For this exercise I calculated the densities of states near the Fermi level of 11 crystals that contain tungsten with LDA (VWN), running FLEUR, and collected the results in the table below. For the structures themselves I relied on a prior relaxation with PBEsol. I did not calculate the mean atomic mass. It comes directly from the chemical formula.

```
crystal          mean atomic mass (u)  DOS within 0.2 eV of the Fermi level (states/eV per atom)
TiTaW2 (P4mm)                     149                                                       1.10
Ru2W3Mo (Amm2)                    142                                                       0.82
WMo2 (Fmmm)                       125                                                       0.58
W4N3 (I4/mmm)                     111                                                       0.69
WP (Pnma)                         107                                                       0.40
WC (WC type)                       98                                                       0.15
HfVWC2 (R3m)                       87                                                       0.32
TiWGe4 (P4/mmm)                    87                                                       0.36
TiTaWC3 (P3m1)                     75                                                       0.35
WMoSi4 (C2/m)                      65                                                       0.09
WB4 (Immm)                         45                                                       0.08
```

Of all entries, TiTaW2 has the highest density of states near the Fermi level, at 1.10 states/eV per atom, and WB4 the lowest, at 0.08 states/eV per atom. I see a tendency for density of states near the Fermi level and mean atomic mass to go up together, with some exceptions. Compare TiTaWC3 with WC: with density of states near the Fermi level values of 0.35 states/eV per atom and 0.15 states/eV per atom, the density of states near the Fermi level of TiTaWC3 is higher. Its mean atomic mass, however, is lower, at 75 u against 98 u.